Computed mean nearest-neighbour distance, bulk modulus and minimum optical phonon frequency for crystals of space group Fm-3m

The table lists 10 crystals of space group Fm-3m with their mean nearest-neighbour distance, bulk modulus and minimum optical phonon frequency. All values come from SevenNet-0 calculations run in SevenNet.

```
crystal    mean nearest-neighbour distance (Å)  bulk modulus (GPa)  min. optical phonon at Γ (cm⁻¹)
Ba2TaAlO6                                2.173              155.34                           125.85
HfNbCl6                                  2.445               36.09                           -86.27
Sr2InPO6                                 1.994              155.94                           -67.71
CsGaCl3                                  2.738               21.39                            32.68
Ca2CuWO6                                 2.113              139.79                          -223.70
K2NiAgF6                                 2.212               63.13                           -57.70
Sr2HfPbO6                                2.250              133.62                          -175.48
Ba2ZrTaO6                                2.240              151.08                            89.66
K2NbSbO6                                 2.188              151.71                           123.60
CaTi2SnO6                                2.123              173.78                          -189.29
```

CaTi2SnO6 has the highest bulk modulus here, 173.78 GPa. CsGaCl3 has the lowest, 21.39 GPa. The bulk modulus and the mean nearest-neighbour distance tend to go opposite ways. A higher bulk modulus usually comes with a smaller mean nearest-neighbour distance. There can be exceptions.

Ba2TaAlO6 and Ca2CuWO6 break the pattern. The bulk modulus of Ba2TaAlO6 is higher: 155.34 GPa against 139.79 GPa. But its mean nearest-neighbour distance is larger: 2.173 Å against 2.113 Å. Now split the table. 7 crystals contain oxygen. Their mean bulk modulus is 151.61 GPa. The others average 40.20 GPa. If you see a negative phonon frequency below, read it as imaginary. Imaginary frequencies mean the structure is not stable. It would not stay in this form. Whether all of these crystals can be made is a separate question. Calculations like these do not answer it. Some of the crystals exist only on paper.